The table below lists the surface energy and mean nearest-neighbour distance of 11 films with (010) faces, calculated with PET-OMat-S+D3(BJ) in UPET.

\begin{tabular}{lrrrr}
\hline
crystal & crystal structure & film & surface energy (J/m²) & mean nearest-neighbour distance (Å) \\
\hline
TaNbP2(010) & Imm2 & 10.0 Å & 3.445 & 2.4755 \\
Nb2AsP(010) & Pc & 4.8 Å & 2.283 & 2.5358 \\
FeAs2(010) & Pnnm & 8.8 Å & 1.737 & 2.3192 \\
Sc3Al2N5(010) & Immm & 6.6 Å & 1.574 & 2.1052 \\
MgZnO2(010) & Cm & 6.5 Å & 1.448 & 1.9215 \\
Y2Si2O7(010) & P2\_1/c & 10.8 Å & 1.215 & 1.7403 \\
AlB3As2P2(010) & Cm & 3.4 Å & 0.968 & 1.9589 \\
V2O5(010) & Pmmn & 17.3 Å & 0.848 & 1.7226 \\
Al3InSb2P2(010) & Cm & 4.2 Å & 0.686 & 2.4211 \\
Mg4TeSe3(010) & Cm & 6.5 Å & 0.555 & 2.5529 \\
BaSbBr(010) & Fdd2 & 7.7 Å & 0.396 & 3.0238 \\
\hline
\end{tabular}

The mean nearest-neighbour distance did not follow the surface energy in any evident way.